For 9 films with (10-10) faces, I calculated electron affinity, minimum direct gap and ionisation energy with PBEsol in SIESTA, and the table collects them. Before these runs, all structures were relaxed with PBE.

| crystal | crystal structure | film | electron affinity (eV) | minimum direct gap (eV) | ionisation energy (eV) |
|---|---|---|---|---|---|
| Rb2SnF6(10-10) | P-3m1 | 21.4 Å | 2.3 | 4.9 | 7.14 |
| ScAl3O6(10-10) | P-3m1 | 8.2 Å | 3.3 | 3.1 | 6.36 |
| BN(10-10) | wurtzite | 6.6 Å | 1.4 | 4.5 | 5.91 |
| SiGe(10-10) | R-3m | 3.4 Å, H-capped | 2.9 | 2.3 | 5.21 |
| SiC(10-10) | P6_3mc | 10.7 Å, H-capped | 2.5 | 2.5 | 4.99 |
| ScAlN2(10-10) | R-3m | 5.3 Å | 3.7 | 0.8 | 4.48 |
| Sn2PbS3(10-10) | P-3m1 | 3.6 Å | 4.0 | 0.5 | 4.44 |
| NbGaC2(10-10) | P6_3mc | 14.9 Å | 3.1 | 0.4 | 3.40 |
| Lu2Sc4Al3N9(10-10) | – | 8 Å, Lu at the surface | 2.8 | 0.6 | 3.31 |

For NbGaC2(10-10) the minimum direct gap is 0.4 eV, the smallest in the set, whereas Rb2SnF6(10-10) reaches 4.9 eV, the largest. Crystals with a larger minimum direct gap mostly have a higher ionisation energy as well, though not in every case. An exception shows up with BN(10-10), whose minimum direct gap of 4.5 eV is larger than that of ScAl3O6(10-10) (3.1 eV). Its ionisation energy, 5.91 eV, is nonetheless lower than the 6.36 eV of ScAl3O6(10-10).